# Computed mean nearest-neighbour distance and electron affinity of films that contain indium

Below are mean nearest-neighbour distance and electron affinity of 16 films that contain indium. They come from r2SCAN calculations run in the unnamed plane-wave code.

| crystal | crystal structure | film | mean nearest-neighbour distance (Å) | electron affinity (eV) |
|---|---|---|---|---|
| InSb(110) | zinc blende | 9.1 Å | 2.824 | 3.8 |
| AlInCu2O4(10-10) | P-3m1 | 8.0 Å | 1.881 | 4.2 |
| YSc3Al2In3N9(010) | – | 7 Å, Al at the surface | 2.151 | 3.6 |
| Sc2InN3(010) | Immm | 6.9 Å | 2.230 | 2.6 |
| InP(10-10) | wurtzite | 7.1 Å | 2.498 | 3.9 |
| In3P2N(11-20) | P3m1 | 3.9 Å | 2.277 | 3.7 |
| InAg2BS4(100) | I-4 | 8.3 Å | 2.118 | 4.3 |
| InBiS2(010) | P2_1/m | 11.1 Å | 2.574 | 4.6 |
| GaInBiAs(11-20) | R3m | 11.0 Å | 2.565 | 4.0 |
| InAgS2(100) | Pna2_1 | 10.5 Å | 2.440 | 4.7 |
| InBiSbAs(11-20) | R3m | 4.1 Å | 2.743 | 4.2 |
| In2S3(11-20) | R-3c | 9.9 Å | 2.526 | 5.5 |
| YSc3InN5(110) | I4mm | 9.2 Å | 2.217 | 2.5 |
| InAs(10-10) | wurtzite | 3.7 Å | 2.599 | 3.6 |
| ScInCdO4(11-20) | R3m | 6.8 Å | 2.073 | 3.8 |
| In2CS(11-20) | R3m | 9.6 Å | 2.250 | 4.3 |

In these data, the mean nearest-neighbour distance does not follow the electron affinity in any clear way. InSb(110) has the largest mean nearest-neighbour distance in the table, at 2.824 Å. AlInCu2O4(10-10) has the smallest, at 1.881 Å.